## Maximum zone-centre phonon frequency without LO shift, elastic constant C12 and shear modulus of crystals of three elements

This table records the maximum zone-centre phonon frequency without LO shift, elastic constant C12 and shear modulus obtained for 10 crystals of three elements. All values were calculated with SevenNet-l3i5+D3(BJ) in SevenNet 0.13.0.

| crystal | max. phonon at Γ, no LO shift (cm⁻¹) | C12 (GPa) | shear modulus (GPa) |
|---|---|---|---|
| HfGe5N8 (R-3m) | 792.9 | 145.9 | 124 |
| MgTiO3 (cubic perovskite) | 638.9 | 105.2 | 86 |
| SiGeS4 (P-4m2) | 584.3 | -2.7 | 16 |
| GdY2N3 (P-3m1) | 544.2 | 91.3 | 105 |
| Sr2NF (R-3m) | 395.5 | 31.8 | 33 |
| Ba2Hf7S16 (R-3) | 393.3 | 62.6 | 32 |
| Zn2PCl (P3m1) | 351.3 | 45.1 | 11 |
| HfSeS (P3m1) | 318.7 | 34.0 | 25 |
| BiSb3S6 (R3m) | 287.6 | 36.5 | 21 |
| Ga3InTe4 (P3m1) | 255.2 | 28.5 | 11 |

As a tendency, the elastic constant C12 was higher for crystals with a higher shear modulus. Sr2NF was an exception when compared with Zn2PCl. Its shear modulus was higher, 33 GPa against 11 GPa, and yet its elastic constant C12 was lower, 31.8 GPa against 45.1 GPa. Of the entries, 3 contain nitrogen. Their mean shear modulus was 87 GPa, compared with 29 GPa for the others.